Each row of the table is one of 12 films that contain iridium, and the columns give the mean nearest-neighbour distance, surface energy and density of states near the Fermi level. These values were obtained by calculation with r2SCAN in VASP.

```
crystal        crystal structure    film  mean nearest-neighbour distance (Å)  surface energy (J/m²)  DOS within 0.2 eV of the Fermi level (states/eV per atom)
NiIrSiGe(110)               Pmm2   9.1 Å                                2.374                    1.0                                                        0.3
BaIr2B2(101)              I4/mmm  11.1 Å                                2.246                    1.5                                                        0.4
IrW(100)                    Pmma   6.7 Å                                2.664                    2.9                                                        0.9
CdIr4(10-11)                R-3m   4.7 Å                                2.577                    2.2                                                        1.2
PtIrSiGe(100)             Pmn2_1   3.6 Å                                2.373                    1.2                                                        0.4
CuIr(11-20)                 R-3m   5.3 Å                                2.497                    2.5                                                        1.1
NiIrSi2(100)              Pmn2_1   3.4 Å                                2.222                    2.0                                                        0.7
IrRu(11-20)                 R-3m   6.7 Å                                2.579                    3.1                                                        1.2
PdIrGe2(010)              Pmc2_1  12.4 Å                                2.461                    1.6                                                        0.2
IrRu3(100)                  Imm2   6.8 Å                                2.568                    3.6                                                        1.2
NbIrSi(001)                 Pnma   3.6 Å                                2.430                    2.6                                                        0.9
TiIrSi2(010)              Pmc2_1   9.3 Å                                2.390                    1.6                                                        0.6
```

Scanning the surface energy column, you will find the largest value for IrRu3(100), at 3.6 J/m², and the smallest for NiIrSiGe(110), at 1.0 J/m². As a rough rule, crystals with a higher surface energy also tend to have a higher density of states near the Fermi level. Not every pair follows this rule. IrW(100) has a higher surface energy than CdIr4(10-11) (2.9 J/m² against 2.2 J/m²), yet its density of states near the Fermi level is lower: 0.9 states/eV per atom against 1.2 states/eV per atom. The same kind of deviation appears for PdIrGe2(010) and PtIrSiGe(100). Although PdIrGe2(010) has the higher surface energy of the two (1.6 J/m² versus 1.2 J/m²), its density of states near the Fermi level is lower: 0.2 states/eV per atom for PdIrGe2(010) and 0.4 states/eV per atom for PtIrSiGe(100). If we take only the crystals that contain germanium, there are 3 of them, and their mean surface energy is 1.3 J/m². The remaining ones come to 2.4 J/m².